Crystals that contain gallium: minimum optical phonon frequency, maximum zone-centre phonon frequency without LO shift and volume per atom

For 14 crystals that contain gallium we computed the minimum optical phonon frequency, maximum zone-centre phonon frequency without LO shift and volume per atom with PET-OMAD-S+D3(BJ) in UPET 0.3.1, and the results are collected in the table.

| crystal | min. optical phonon at Γ (cm⁻¹) | max. phonon at Γ, no LO shift (cm⁻¹) | volume per atom (Å³) |
|---|---|---|---|
| GaBSb2 (P-4m2) | 77.8 | 527.46 | 22.047 |
| GaInP2 (P-4m2) | 67.2 | 345.05 | 22.033 |
| AlGa3InN5 (Cm) | 93.7 | 667.26 | 10.241 |
| ScAl2GaN4 (R3m) | 139.8 | 776.59 | 9.091 |
| Y2ScGaN4 (P2/m) | −57.3 | 633.12 | 12.053 |
| Ga5SbAs4 (Cm) | 54.2 | 266.51 | 22.996 |
| GaInAsN (P3m1) | 24.6 | 613.56 | 18.407 |
| Sc2AlGaN4 (Cm) | 152.7 | 700.07 | 9.850 |
| YSc5GaN7 (Cm) | 109.7 | 666.73 | 11.118 |
| Al2GaP2N (P3m1) | 78.0 | 687.11 | 16.727 |
| GaIn2P3 (Imm2) | 61.5 | 371.12 | 22.866 |
| GaAlN2 (R3m) | 171.9 | 715.91 | 10.745 |
| AlGaIn4As6 (P3m1) | 27.9 | 355.04 | 25.584 |
| YScGaN3 (P3m1) | 107.1 | 639.53 | 11.298 |

The maximum zone-centre phonon frequency without LO shift and the minimum optical phonon frequency broadly move together here. Where the maximum zone-centre phonon frequency without LO shift is higher, the minimum optical phonon frequency is mostly higher too. Compare Y2ScGaN4 with GaInP2. Although Y2ScGaN4 has a higher maximum zone-centre phonon frequency without LO shift (633.12 cm⁻¹ versus 345.05 cm⁻¹), its minimum optical phonon frequency is lower (−57.3 cm⁻¹ versus 67.2 cm⁻¹).

In the phonon table, a negative frequency stands for an imaginary one. Where one appears, the structure is not stable in this form.